We calculated gap between filled and empty levels and maximum atomic spin moment for 13 point defects in crystals that contain boron with PBE0@PBE. GPAW was used for all runs. The results are listed below. All structures had first been relaxed using PBEsol.

<table>
<tr><th>crystal</th><th>crystal structure</th><th>defect</th><th>gap between filled and empty levels (eV)</th><th>max. spin moment of an atom (μB)</th></tr>
<tr><td>BN</td><td>–</td><td>B vacancy, sheet, cell of 31 atoms</td><td>0.788</td><td>0.30</td></tr>
<tr><td>AlBP2</td><td>–</td><td>Si-doped, sheet, cell of 32 atoms</td><td>1.047</td><td>0.12</td></tr>
<tr><td>AlGa2BN4</td><td>Pm</td><td>B vacancy, cell of 31 atoms</td><td>1.686</td><td>0.24</td></tr>
<tr><td>BaGaBH2O3</td><td>P6_3/m</td><td>25% Ge</td><td>1.909</td><td>0.14</td></tr>
<tr><td>Al2B3N5</td><td>C2</td><td>B vacancy (site 2 of 2), cell of 29 atoms</td><td>2.098</td><td>0.23</td></tr>
<tr><td>AlB5N6</td><td>R3</td><td>C-doped, cell of 48 atoms</td><td>2.125</td><td>0.19</td></tr>
<tr><td>LaBN2</td><td>P-1</td><td>C-doped, cell of 24 atoms</td><td>2.322</td><td>0.20</td></tr>
<tr><td>BaInBO3F2</td><td>P-62c</td><td>In vacancy, cell of 47 atoms</td><td>2.406</td><td>0.37</td></tr>
<tr><td>AlBN2</td><td>P3m1</td><td>H interstitial, −1% biaxial strain in the (0001) plane, cell of 37 atoms</td><td>2.409</td><td>0.12</td></tr>
<tr><td>AlBO3</td><td>R-3c</td><td>Ge-doped, cell of 40 atoms</td><td>2.499</td><td>0.26</td></tr>
<tr><td>Mg3B2O6</td><td>Pnnm</td><td>12.5% Hg</td><td>2.658</td><td>0.29</td></tr>
<tr><td>NaBH4</td><td>P4_2/nmc</td><td>H vacancy, cell of 23 atoms</td><td>3.264</td><td>0.13</td></tr>
<tr><td>LiBO2</td><td>I-42d</td><td>H interstitial, cell of 33 atoms</td><td>4.389</td><td>0.25</td></tr>
</table>

Knowing the gap between filled and empty levels of a crystal here says little about its maximum atomic spin moment. Compare the In vacancy in BaInBO3F2 (gap between filled and empty levels 2.406 eV, maximum atomic spin moment 0.37 μB) with the H interstitial in AlBN2 (gap between filled and empty levels 2.409 eV, maximum atomic spin moment 0.12 μB). The gaps between filled and empty levels are close, the maximum atomic spin moments clearly differ. The largest gap between filled and empty levels is found for the H interstitial in LiBO2, with 4.389 eV. The smallest is found for the B vacancy in BN, with 0.788 eV. Splitting the table, the 5 crystals that contain oxygen average 2.772 eV in gap between filled and empty levels. The others average 1.967 eV.